**Results for films that contain cadmium: electron affinity and band gap**

The table below covers 14 films that contain cadmium. Its columns give the electron affinity and band gap. None of these values was measured. They come from PBE calculations in SIESTA 5.4.2.

<table>
<tr><th>crystal</th><th>crystal structure</th><th>film</th><th>electron affinity (eV)</th><th>band gap (eV)</th></tr>
<tr><td>MgZn3CdCuO6(10-10)</td><td>–</td><td>10 Å, Cu at the surface</td><td>5.4</td><td>0.326</td></tr>
<tr><td>SrCdPbP2(0001)</td><td>–</td><td>15 Å, Pb at the surface</td><td>2.9</td><td>0.382</td></tr>
<tr><td>CdPb3S4(11-20)</td><td>R-3m</td><td>10.4 Å</td><td>4.0</td><td>0.734</td></tr>
<tr><td>MgZnCdO3(11-20)</td><td>P3m1</td><td>9.4 Å</td><td>3.9</td><td>0.856</td></tr>
<tr><td>BaCd2As2(10-11)</td><td>P-3m1</td><td>3.5 Å</td><td>2.5</td><td>1.017</td></tr>
<tr><td>SrMgCdP2(0001)</td><td>–</td><td>15 Å, Mg at the surface</td><td>2.3</td><td>1.198</td></tr>
<tr><td>Mg2CdO3(110)</td><td>I4/mmm</td><td>8.9 Å</td><td>3.1</td><td>1.399</td></tr>
<tr><td>Cd7Se2S5(110)</td><td>–</td><td>15 Å, Se at the surface</td><td>4.4</td><td>1.431</td></tr>
<tr><td>Cd4Se3S(010)</td><td>Cm</td><td>6.5 Å</td><td>4.0</td><td>1.959</td></tr>
<tr><td>CdS(10-10)</td><td>wurtzite</td><td>3.6 Å</td><td>3.5</td><td>2.207</td></tr>
<tr><td>Cd5SeS4(11-20)</td><td>R3m</td><td>4.2 Å</td><td>3.7</td><td>2.318</td></tr>
<tr><td>MgZn2CdS4(11-20)</td><td>P3m1</td><td>7.9 Å</td><td>3.5</td><td>2.622</td></tr>
<tr><td>CdF2(111)</td><td>fluorite</td><td>19.0 Å</td><td>5.0</td><td>3.000</td></tr>
<tr><td>Mg4CdS5(11-20)</td><td>R3m</td><td>4.1 Å</td><td>3.0</td><td>3.364</td></tr>
</table>

The electron affinity spans a range from 2.3 eV for SrMgCdP2(0001) to 5.4 eV for MgZn3CdCuO6(10-10). Knowing the band gap of a crystal in this table does not tell you much about its electron affinity. The mean electron affinity is 4.3 eV for the 3 crystals that contain zinc. It is 3.5 eV for all the others.